The table below lists the effective electron mass and minimum direct gap of 8 crystals that contain potassium, calculated with PBE+D3(BJ) in GPAW. All structures were first relaxed with PBEsol and then used as they were. The mean atomic mass is not a result of the calculations. It follows directly from the formula.

```
crystal    structure  mean atomic mass (u)  electron mass (mₑ)  minimum direct gap (eV)
KBe2BO3F2        R32                    17               0.644                    6.303
KLi2AsO4       I-42m                    24               0.554                    4.597
KNa2AsO4       I-42m                    28               0.457                    4.003
KCuH2O2           C2                    23               0.870                    2.520
KCu3O2          R-3m                    44               1.360                    1.560
K2Na2I2O      I4/mmm                    56               0.317                    1.496
K2Na2Cl2O     I4/mmm                    30               0.446                    1.202
KTl2AsO4       I-42m                    73               0.502                    0.904
```

In most cases, the crystal with the larger minimum direct gap has the lower mean atomic mass. Against the tendency, the mean atomic mass of KLi2AsO4 is higher than that of KCuH2O2 (24 u against 23 u), even though KLi2AsO4 has the larger minimum direct gap (4.597 eV against 2.520 eV). KBe2BO3F2 has the largest minimum direct gap in the table, 6.303 eV, and KTl2AsO4 the smallest, 0.904 eV.